## Defect formation energy and maximum atomic spin moment of indium vacancies

This table summarises the defect formation energy and maximum atomic spin moment of 8 indium vacancies. The values are not measured but were calculated with PBEsol in VASP.

<table>
<tr><th>crystal</th><th>crystal structure</th><th>defect</th><th>defect formation energy (eV)</th><th>max. spin moment of an atom (μB)</th></tr>
<tr><td>TaInO4</td><td>P2/c</td><td>In vacancy, cell of 23 atoms</td><td>9.45</td><td>0.6</td></tr>
<tr><td>YInO3</td><td>R32</td><td>In vacancy, cell of 29 atoms</td><td>8.68</td><td>0.5</td></tr>
<tr><td>In2CdO4</td><td>Imma</td><td>In vacancy (6-fold site), cell of 27 atoms</td><td>8.27</td><td>0.3</td></tr>
<tr><td>AlIn3O6</td><td>R3</td><td>In vacancy (site 3 of 3), cell of 39 atoms</td><td>8.00</td><td>0.4</td></tr>
<tr><td>ScGaIn2O6</td><td>R3</td><td>In vacancy (site 2 of 2), cell of 39 atoms</td><td>7.88</td><td>0.4</td></tr>
<tr><td>AlIn4P5</td><td>Cm</td><td>In vacancy (site 1 of 4), cell of 29 atoms</td><td>4.36</td><td>0.2</td></tr>
<tr><td>AlInTeC</td><td>R3m</td><td>In vacancy, cell of 27 atoms</td><td>4.24</td><td>0.4</td></tr>
<tr><td>In2HgTe4</td><td>I-4</td><td>In vacancy (site 1 of 2), cell of 34 atoms</td><td>2.45</td><td>0.1</td></tr>
</table>

The maximum atomic spin moment is largest for the In vacancy in TaInO4, at 0.6 μB, and smallest for the In vacancy in In2HgTe4, at 0.1 μB. The maximum atomic spin moment and the defect formation energy rise together in most cases, though not in every pair of crystals. One departure concerns the In vacancy in ScGaIn2O6 and the In vacancy in In2CdO4. With a maximum atomic spin moment of 0.4 μB, the In vacancy in ScGaIn2O6 exceeds the In vacancy in In2CdO4 (0.3 μB), while its defect formation energy, at 7.88 eV, is lower than that of the In vacancy in In2CdO4, at 8.27 eV. Separating out the 5 crystals that contain oxygen gives a mean maximum atomic spin moment of 0.4 μB for this group and 0.2 μB for the others.